We report the density, formation energy and volume per atom of 10 crystals that contain gold, calculated at the PBEsol level with the unnamed code. We list the mean atomic mass for reference. It follows from the formula.

\begin{tabular}{lrrrrr}
\hline
crystal & structure & density (g/cm³) & mean atomic mass (u) & formation energy (eV/atom) & volume per atom (Å³) \\
\hline
Cs2AuAsCl6 & P4/mmm & 4.51 & 75.0 & -1.1605 & 27.6 \\
Al2AgAuS4 & I-4 & 4.92 & 60.9 & -0.6892 & 20.5 \\
Mn6AlAuC2 & P4/mmm & 8.63 & 57.8 & -0.1252 & 11.1 \\
Cu5Au3Sn8 & Pm & 9.71 & 116.1 & -0.1260 & 19.9 \\
AuSn2 & R-3m & 9.74 & 144.8 & -0.1548 & 24.7 \\
In4Co7Au & P2/m & 10.70 & 89.1 & 0.1825 & 13.8 \\
YCo2Au2As2 & Pm & 10.89 & 107.2 & -0.3493 & 16.4 \\
InAu6Sn & Fm-3m & 16.14 & 176.9 & -0.0658 & 18.2 \\
Hf3Au4 & R-3 & 16.76 & 189.0 & -0.4936 & 18.7 \\
Au7Sn & Fm-3m & 17.60 & 187.2 & -0.0242 & 17.7 \\
\hline
\end{tabular}

At the two ends of the volume per atom range sit Cs2AuAsCl6, with 27.6 Å³, and Mn6AlAuC2, with 11.1 Å³. Crystals with a higher formation energy tend to have a smaller volume per atom.

An exception appears for Cu5Au3Sn8 and YCo2Au2As2, where Cu5Au3Sn8 has the higher formation energy (-0.1260 eV/atom against -0.3493 eV/atom) but a larger volume per atom (19.9 Å³ against 16.4 Å³). The formation energy hardly separates Mn6AlAuC2 (-0.1252 eV/atom) from Cu5Au3Sn8 (-0.1260 eV/atom), whereas the volume per atom does (11.1 Å³ versus 19.9 Å³).